All entries are calculated values: the defect formation energy and gap between filled and empty levels of 7 oxygen interstitials in crystals that contain nitrogen, computed with PBEsol using Quantum ESPRESSO 7.5.

| crystal | crystal structure | defect | defect formation energy (eV) | gap between filled and empty levels (eV) |
|---|---|---|---|---|
| GaN | wurtzite | O interstitial, cell of 37 atoms | 1.8 | 1.772 |
| GaAl3N4 | Pm-3m | O interstitial, cell of 33 atoms | 1.8 | 1.859 |
| Al5GaN6 | P3m1 | O interstitial, cell of 49 atoms | 1.3 | 3.428 |
| ScAlN2 | R-3m | O interstitial, cell of 29 atoms | 1.1 | 1.123 |
| Sc3In2N5 | C2/m | O interstitial, cell of 31 atoms | 0.6 | 1.135 |
| Y3InN4 | Cmmm | O interstitial, cell of 33 atoms | -0.4 | 0.837 |
| MgGeN2 | P3m1 | O interstitial, +2% biaxial strain in the (0001) plane, cell of 37 atoms | -0.4 | 0.276 |

A larger gap between filled and empty levels is, for most entries, accompanied by a higher defect formation energy. The trend does not hold for the O interstitial in Al5GaN6 and the O interstitial in GaN. Although the gap between filled and empty levels of the O interstitial in Al5GaN6, 3.428 eV, is larger than that of the O interstitial in GaN, 1.772 eV, the defect formation energy of the O interstitial in Al5GaN6 (1.3 eV) is lower than that of the O interstitial in GaN (1.8 eV). The gap between filled and empty levels ranges from 0.276 eV for the O interstitial in MgGeN2 to 3.428 eV for the O interstitial in Al5GaN6. Among the entries, 3 crystals contain gallium. Their mean gap between filled and empty levels is 2.353 eV, against 0.843 eV for the rest of the table.

The defects are neutral, and their energies refer to atoms exchanged with the pure elements.